This table covers 7 crystals of two elements. It shows volume per atom and density. These were computed with PBE+SOC, using the unnamed code. The mean atomic mass does not depend on the method. It follows from the formula.

```
crystal           volume per atom (Å³)  mean atomic mass (u)  density (g/cm³)
TaW (Cmmm)                       17.03                   182             17.8
YbO (rock salt)                  13.86                    95             11.3
MoN (rock salt)                  10.19                    55              9.0
YbTe (rock salt)                 30.74                   150              8.1
BaZr3 (Fm-3m)                    26.51                   103              6.4
CdSe (wurtzite)                  29.74                    96              5.3
BaCa3 (Fm-3m)                    46.26                    64              2.3
```

Crystals with a larger volume per atom mostly have a lower density. Compare TaW with MoN. TaW has the larger volume per atom: 17.03 Å³ against 10.19 Å³. Its density is higher, though: 17.8 g/cm³ against 9.0 g/cm³. Compare TaW and MoN. The atoms of TaW need more room, but they average 182 u, while those of MoN average 55 u. Density equals mean atomic mass over volume per atom. So the heavier atoms make TaW the denser crystal. The volume per atom ranges from 10.19 Å³ for MoN to 46.26 Å³ for BaCa3.